### Calculated defect formation energy, outward shift of the neighbours and maximum shift of a host atom of sulfur vacancies in crystals that contain sulfur

Here we look at 15 sulfur vacancies in crystals that contain sulfur. For each one, the defect formation energy, outward shift of the neighbours and maximum shift of a host atom were calculated with PBE+D3(BJ), using VASP.

```
crystal,crystal structure,defect,defect formation energy (eV),mean outward shift of neighbours (Å),max. shift of a host atom (Å)
Sn2SeS3,P3m1,"S vacancy (site 1 of 3), cell of 23 atoms",1.817,0.0,0.7
SnSeS,P3m1,"S vacancy (site 4 of 4), cell of 35 atoms",1.481,0.1,0.6
NbSeS,P-6m2,"S vacancy, cell of 23 atoms",2.820,0.2,0.4
Ta3NbS8,Imm2,"S vacancy (site 2 of 4), cell of 23 atoms",2.933,0.2,0.4
InS,R3m,"S vacancy (site 1 of 2), cell of 27 atoms",2.345,-0.3,0.3
Ta2PdS6,C2/m,"S vacancy (site 1 of 3), cell of 26 atoms",2.103,0.1,0.3
In4Se3S,P3m1,"S vacancy, cell of 31 atoms",2.611,-0.2,0.3
Bi4SeS,P-3m1,"S vacancy, cell of 35 atoms",1.176,0.0,0.2
ZrHf3S8,C2/m,"S vacancy (site 4 of 4), cell of 23 atoms",3.971,0.1,0.1
ZrHfSe3S,P3m1,"S vacancy, +0.75% biaxial strain in the (0001) plane, cell of 23 atoms",4.021,0.1,0.1
WMoTe2S2,P3m1,"S vacancy (next to 3 W), cell of 23 atoms",3.897,-0.1,0.1
W4SeS7,P3m1,"S vacancy (site 1 of 7), cell of 47 atoms",3.532,0.0,0.0
Ta2WMoS8,Pmm2,"S vacancy (next to 2 Mo and 1 Ta), cell of 23 atoms",3.292,0.0,0.0
NbWSeS3,P3m1,"S vacancy (site 2 of 3), cell of 23 atoms",3.790,0.0,0.0
Hf2TaSeS5,P3m1,"S vacancy (site 2 of 5), cell of 35 atoms",4.198,0.0,0.0
```

Broadly speaking, where the defect formation energy is higher, the maximum shift of a host atom is smaller. Not every pair follows this. The maximum shift of a host atom of the S vacancy in NbSeS (0.4 Å) is larger than that of the S vacancy in Bi4SeS (0.2 Å), even though the S vacancy in NbSeS has a higher defect formation energy, 2.820 eV against 1.176 eV. The mean defect formation energy is 4.063 eV for the 3 crystals that contain hafnium, and 2.650 eV for those that do not. Each defect is neutral, and its energy is given for atoms exchanged with the pure elements.